### Crystals of space group Pnna compared by band gap and lattice parameter a

For 6 crystals of space group Pnna we calculated band gap and lattice parameter a with r2SCAN, using the unnamed code, and collected the results in the table.

| crystal | band gap (eV) | a (Å) |
|---|---|---|
| InCl2 | 3.063 | 7.6877 |
| TaAsO4 | 3.346 | 5.4538 |
| NbAsO4 | 2.835 | 5.4629 |
| NbBiO4 | 3.477 | 5.7081 |
| NbSbO4 | 2.823 | 5.5845 |
| SbAsO4 | 2.852 | 5.3908 |

In this table, the lattice parameter a and the band gap are not related in any clear way. Replacing one element by its heavier group neighbours, as in NbAsO4 2.835 eV, NbSbO4 2.823 eV, NbBiO4 3.477 eV, moves the band gap in both directions.